The following table gathers the elastic constant C11, density of states near the Fermi level, bulk modulus and longitudinal speed of sound of 6 crystals of space group I4/mcm. All values come from calculations with PBEsol, carried out in VASP 6.6.1.

\begin{tabular}{lrrrr}
\hline
crystal & C11 (GPa) & DOS within 0.2 eV of the Fermi level (states/eV per atom) & bulk modulus (GPa) & longitudinal speed of sound (km/s) \\
\hline
Sc2Fe & 140.84 & 1.04 & 94 & 5.2 \\
Ta2Co & 369.90 & 0.82 & 241 & 4.8 \\
Mn2B & 571.82 & 0.81 & 346 & 8.8 \\
Ta2Be & 329.74 & 0.70 & 197 & 5.0 \\
AlPt3 & 400.76 & 0.49 & 250 & 4.6 \\
InAu2 & 170.56 & 0.29 & 106 & 3.3 \\
\hline
\end{tabular}

On the whole, crystals with a higher longitudinal speed of sound also tend to have a higher density of states near the Fermi level, although the trend is not without exceptions. Mn2B is one case that doesn't fit. Its longitudinal speed of sound of 8.8 km/s is higher than the 5.2 km/s of Sc2Fe. Its density of states near the Fermi level of 0.81 states/eV per atom is lower than the 1.04 states/eV per atom of Sc2Fe. Of the crystals in the table, Mn2B has the highest longitudinal speed of sound, 8.8 km/s, and InAu2 the lowest, 3.3 km/s.